For 8 crystals that contain titanium we calculated the volume per atom, minimum direct gap and density with vdW-DF in SIESTA, and the results are gathered in the table below. Note on the columns: the mean atomic mass follows from the formula alone and does not depend on the calculations.

| crystal | volume per atom (Å³) | mean atomic mass (u) | minimum direct gap (eV) | density (g/cm³) |
|---|---|---|---|---|
| PbTiO3 (P4mm) | 14.65 | 60.6 | 2.95 | 6.87 |
| PbTiO3 (cubic perovskite) | 12.88 | 60.6 | 1.75 | 7.81 |
| TiWO5 (Cc) | 11.99 | 44.5 | 2.28 | 6.17 |
| SrTiO3 (P4mm) | 12.68 | 36.7 | 2.42 | 4.81 |
| ZrTiO4 (Cmmm) | 12.17 | 33.8 | 2.09 | 4.62 |
| TiO2 (Pbcn) | 10.81 | 26.6 | 2.58 | 4.09 |
| TiO2 (P4_2/mnm) | 10.94 | 26.6 | 1.75 | 4.04 |
| TiO2 (I4_1/amd) | 12.00 | 26.6 | 2.35 | 3.68 |

- The volume per atom ranges from 10.81 Å³ for TiO2 (Pbcn) up to 14.65 Å³ for PbTiO3 (P4mm).
- Sorting the table by mean atomic mass shows the volume per atom mostly rising with it, so crystals with a higher mean atomic mass usually have a larger volume per atom.
- One exception to this is TiWO5, which has a higher mean atomic mass than ZrTiO4 (44.5 u against 33.8 u), yet its volume per atom of 11.99 Å³ is smaller than the 12.17 Å³ of ZrTiO4.